This exercise uses 6 films that contain germanium. Their electron affinity and minimum direct gap come from calculations with optB88-vdW in SIESTA. The crystal structures were relaxed beforehand with PBEsol.

| crystal | crystal structure | film | electron affinity (eV) | minimum direct gap (eV) |
|---|---|---|---|---|
| HfGeO4(100) | Cmmm | 6.5 Å | 6.512 | 1.64 |
| GeTe(11-20) | R3m | 12.5 Å | 4.034 | 0.69 |
| Si2GeC(11-20) | P3m1 | 7.0 Å | 4.418 | 0.45 |
| Si2GeN4(010) | P2_1/m | 7.4 Å | 5.023 | 0.92 |
| SiGeO4(010) | Cmmm | 9.2 Å | 5.830 | 1.92 |
| GeSnO4(100) | P-42_1m | 4.6 Å | 5.959 | 2.34 |

As a rule, the electron affinity is larger in the crystals whose minimum direct gap is larger. The rule is not strict. The trend has exceptions. One is GeTe(11-20). Its minimum direct gap is 0.69 eV, above the 0.45 eV of Si2GeC(11-20). But its electron affinity, 4.034 eV, is smaller than the 4.418 eV of Si2GeC(11-20). Split the table in two. The 3 crystals that contain oxygen have a mean electron affinity of 6.100 eV. The rest have 4.492 eV.